## Calculated gap between filled and empty levels and maximum atomic spin moment for point defects in crystals that contain selenium

For 10 point defects in crystals that contain selenium, the gap between filled and empty levels and maximum atomic spin moment were calculated with PBEsol using SIESTA, and the results are given below. Before these calculations, the structures were relaxed with a different method, r2SCAN.

| crystal | crystal structure | defect | gap between filled and empty levels (eV) | max. spin moment of an atom (μB) |
|---|---|---|---|---|
| Na3AsSe3 | R3c | Ge-doped, cell of 28 atoms | 0.19 | 0.35 |
| Cs2SnSe3 | C2/m | 8.33% Sr | 0.08 | 0.19 |
| Zn4SeS3 | P-43m | In-doped, cell of 32 atoms | 0.00 | 0.30 |
| Rb2TeSe4 | C2/m | 25% Nb | 0.32 | 1.06 |
| CdSe | wurtzite | Mn-doped, cell of 36 atoms | 0.53 | 4.43 |
| MgHgTeSe | R3m | Mg-on-Te antisite, cell of 28 atoms | 0.00 | 0.00 |
| CrAgSe2 | R3m | Rb-doped, cell of 28 atoms | 0.23 | 3.08 |
| Cr2CdSe4 | spinel | Cd-on-Cr antisite, cell of 28 atoms | 0.00 | 3.01 |
| Al2Se3 | R3 | P-doped, cell of 40 atoms | 0.00 | 0.11 |
| GaSe | – | As-doped, sheet, cell of 36 atoms | 0.08 | 0.42 |

The maximum atomic spin moment and the gap between filled and empty levels tend to rise together: a larger maximum atomic spin moment usually goes with a larger gap between filled and empty levels. Compared with Ge-doped Na3AsSe3, the Cd-on-Cr antisite in Cr2CdSe4 has a larger maximum atomic spin moment (3.01 μB against 0.35 μB) but a smaller gap between filled and empty levels (0.00 eV against 0.19 eV), which runs against the trend.